## Calculated mean nearest-neighbour distance, band gap and density of crystals of space group Imm2 that contain selenium

Below are calculated values of the mean nearest-neighbour distance, band gap and density for 12 crystals of space group Imm2 that contain selenium. The method is r2SCAN, and the program is VASP. The column with the mean atomic mass is not a computed result. It is derived from the formula.

```
crystal      mean nearest-neighbour distance (Å)  band gap (eV)  density (g/cm³)  mean atomic mass (u)
Al2SeS2                                     2.30           1.65             2.87                  39.4
Mg5Te2Se2S                                  2.60           2.56             3.34                  56.7
MgZnCd2Se4                                  2.54           1.55             4.92                  78.8
Mg6Zn2Te7Se                                 2.68           1.00             5.02                  78.0
ScGa2InSe6                                  2.54           0.00             5.09                  77.3
Cd3Se2S                                     2.59           1.14             5.27                  87.9
In4Cu4Se5S3                                 2.39           0.18             5.37                  75.3
Zn5Te4Se                                    2.57           1.58             5.57                  91.6
GeSb2Te3Se                                  2.77           0.00             5.80                 111.1
ZnCdHgSe3                                   2.57           0.52             6.32                 102.5
Hg2PbTe2Se                                  2.83           0.59             7.02                 157.1
CdHg4Se5                                    2.67           0.00             7.36                 131.0
```

The mean nearest-neighbour distance ranges from 2.30 Å for Al2SeS2 to 2.83 Å for Hg2PbTe2Se. The table shows a link between the two properties. A higher mean atomic mass mostly comes with a larger mean nearest-neighbour distance. MgZnCd2Se4 does not fit the pattern when set beside Mg5Te2Se2S. Its mean atomic mass is higher (78.8 u against 56.7 u). Its mean nearest-neighbour distance is smaller (2.54 Å against 2.60 Å). A calculated crystal is not necessarily one that can be made. These calculations do not decide this. Some of the crystals here are known only on paper.